## Calculated density and shear modulus for crystals of space group Amm2 that contain carbon

We ran PET-OMAD-S calculations in UPET on 16 crystals of space group Amm2 that contain carbon, and what you see in the table are the resulting density and shear modulus.

| crystal | density (g/cm³) | shear modulus (GPa) |
|---|---|---|
| TaNb4CN4 | 9.563 | 182.23 |
| ZrHf4NbC2N4 | 11.700 | 157.35 |
| Ta5NbC3N3 | 12.821 | 156.70 |
| Nb6B3C | 8.190 | 152.65 |
| Zr3HfCN3 | 8.824 | 145.15 |
| ZrNb3CN3 | 7.995 | 143.45 |
| Mg3B5C | 2.825 | 137.91 |
| ScZr3B2C4 | 5.561 | 96.03 |
| BaBC7 | 3.323 | 82.72 |
| LiB2C4 | 1.921 | 77.30 |
| Sc3ZrB2C4 | 4.265 | 75.61 |
| KBC7 | 1.907 | 66.03 |
| RbBC7 | 2.422 | 65.20 |
| Si7C | 2.512 | 59.37 |
| Si15C | 2.428 | 55.30 |
| GeSn4C3 | 6.472 | 51.57 |

For shear modulus, the two ends are TaNb4CN4 at 182.23 GPa and GeSn4C3 at 51.57 GPa. Now compare density with shear modulus: crystals with a higher density mostly have a higher shear modulus too.

If you compare GeSn4C3 with LiB2C4, it goes against the trend. GeSn4C3 has the higher density (6.472 g/cm³ against 1.921 g/cm³), and still its shear modulus (51.57 GPa) is lower than that of LiB2C4 (77.30 GPa). Another case of the same kind is Si15C next to KBC7. Here Si15C sits at 2.428 g/cm³ in density and KBC7 at 1.907 g/cm³, so Si15C is the one whose density is higher. Even so, Si15C has a shear modulus of 55.30 GPa, which is lower than the 66.03 GPa of KBC7.